# Computed density and volume per atom for crystals of two elements

I computed the density and volume per atom of 12 crystals of two elements at the PBE level with VASP 6.6.1, and the table below summarizes the values. Note on the mean atomic mass: it follows from the formula and does not depend on the calculations.

| crystal | structure | mean atomic mass (u) | density (g/cm³) | volume per atom (Å³) |
|---|---|---|---|---|
| LiP2 | P6_422 | 22.96 | 2.25 | 16.9 |
| CsZn | CsCl type | 99.14 | 3.44 | 47.9 |
| CsH2 | P6/mmm | 44.98 | 3.83 | 19.5 |
| Ti4C | P-43m | 40.70 | 4.07 | 16.6 |
| Sc4Mo | P-3m1 | 55.15 | 4.07 | 22.5 |
| Zr4Si3 | P6/mmm | 64.16 | 4.98 | 21.4 |
| ZrB3 | Cu3Au type | 30.91 | 5.09 | 10.1 |
| TiTe2 | Pmmm | 101.02 | 5.49 | 30.6 |
| Zn3C | P-6m2 | 52.04 | 6.34 | 13.6 |
| SnTe | Pmmm | 123.16 | 6.54 | 31.3 |
| Bi4C | Pm-3m | 169.59 | 10.60 | 26.6 |
| Hf4Si | I4/m | 148.41 | 12.16 | 20.3 |

As a rule, though with some exceptions, I find a larger volume per atom for crystals whose mean atomic mass is higher. For Bi4C and CsZn, the trend is reversed: Bi4C has the higher mean atomic mass of the two (169.59 u and 99.14 u), but the volume per atom of Bi4C (26.6 Å³) is smaller than that of CsZn (47.9 Å³). The comparison of Zn3C with LiP2 gives another exception. The mean atomic mass of Zn3C, 52.04 u, is higher than the 22.96 u of LiP2, whereas the volume per atom of Zn3C, 13.6 Å³, is smaller than the 16.9 Å³ of LiP2. Although their mean atomic masses are almost equal, at 99.14 u for CsZn and 101.02 u for TiTe2, the volume per atom differs clearly: 47.9 Å³ against 30.6 Å³.

Volumes obtained with PBE are usually slightly larger than measured ones, so the densities here are likely slightly too low.